Computed densities of states near the Fermi level for crystals that contain antimony

We calculated the densities of states near the Fermi level of 13 crystals that contain antimony with PW91, using FLEUR, and collected the results in the table below. The crystal structures were relaxed beforehand with PBE. No calculation was needed for the mean atomic mass. It is fixed by each formula.

<table>
<tr><th>crystal</th><th>mean atomic mass (u)</th><th>DOS within 0.2 eV of the Fermi level (states/eV per atom)</th></tr>
<tr><td>AlInSbP (P3m1)</td><td>73.63</td><td>0.079</td></tr>
<tr><td>AlFeSbN (P3m1)</td><td>54.65</td><td>0.563</td></tr>
<tr><td>Ga2SbAs (R3m)</td><td>84.03</td><td>0.034</td></tr>
<tr><td>Ca2Hg2SbAs (P4mm)</td><td>113.00</td><td>0.135</td></tr>
<tr><td>Ca2CuSbO4 (P4/mmm)</td><td>41.18</td><td>0.221</td></tr>
<tr><td>AlSb (I-4m2)</td><td>74.37</td><td>0.398</td></tr>
<tr><td>Au2Sb (P4/nmm)</td><td>171.90</td><td>0.442</td></tr>
<tr><td>CuAg5Sb2 (Pmm2)</td><td>105.80</td><td>0.259</td></tr>
<tr><td>In3Ag3Sb2 (Pmm2)</td><td>113.95</td><td>0.407</td></tr>
<tr><td>GaSb3N4 (P-43m)</td><td>61.38</td><td>0.451</td></tr>
<tr><td>Au5Sb (R32)</td><td>184.44</td><td>0.290</td></tr>
<tr><td>SrAg4Sb2 (R-3m)</td><td>108.95</td><td>0.143</td></tr>
<tr><td>GaInSbP (R3m)</td><td>84.32</td><td>0.149</td></tr>
</table>

The density of states near the Fermi level does not follow the mean atomic mass in any clear way. AlInSbP and AlSb are almost level in mean atomic mass, at 73.63 u and 74.37 u. In density of states near the Fermi level they are well apart, at 0.079 states/eV per atom and 0.398 states/eV per atom. Some of these crystals exist only on paper. Whether the others can all be made is not something these calculations show.